This file covers 12 point defects in crystals that contain titanium. Their gap between filled and empty levels and maximum atomic spin moment are results of calculations with r2SCAN in the unnamed plane-wave code, not measured values.

| crystal | crystal structure | defect | gap between filled and empty levels (eV) | max. spin moment of an atom (μB) |
|---|---|---|---|---|
| Sr2HfTiO6 | I4/m | Sr vacancy, cell of 39 atoms | 0.0 | 0.104 |
| BaSrZrTiO6 | F-43m | Zr-on-Ba antisite, cell of 40 atoms | 0.0 | 0.898 |
| PbTiO3 | P4mm | As-doped, cell of 40 atoms | 0.7 | 0.162 |
| Hf3Ti3N4O6 | Amm2 | 8.33% Cl | 0.3 | 0.424 |
| CaTiO3 | Pnma | P-doped, cell of 40 atoms | 0.7 | 0.430 |
| BaTiO3 | Amm2 | As-doped, cell of 40 atoms | 0.4 | 0.401 |
| TiO2 | P6_422 | 5.56% F | 0.1 | 0.210 |
| TiPBr | – | P-on-Ti antisite, sheet, cell of 36 atoms | 0.2 | 0.087 |
| MgTiO3 | R-3 | Sb-doped, cell of 40 atoms | 0.0 | 0.124 |
| SrTiO3 | I4/mcm | Na-doped, cell of 40 atoms | 0.0 | 0.271 |
| TiCoSb | half-Heusler | Ti vacancy, cell of 23 atoms | 0.0 | 0.863 |
| ThTi2O6 | C2/c | H interstitial, cell of 37 atoms | 0.5 | 0.287 |

Values of the maximum atomic spin moment lie between 0.087 μB, for the P-on-Ti antisite in TiPBr, and 0.898 μB, for the Zr-on-Ba antisite in BaSrZrTiO6. No systematic connection between the gap between filled and empty levels and the maximum atomic spin moment is apparent in these data.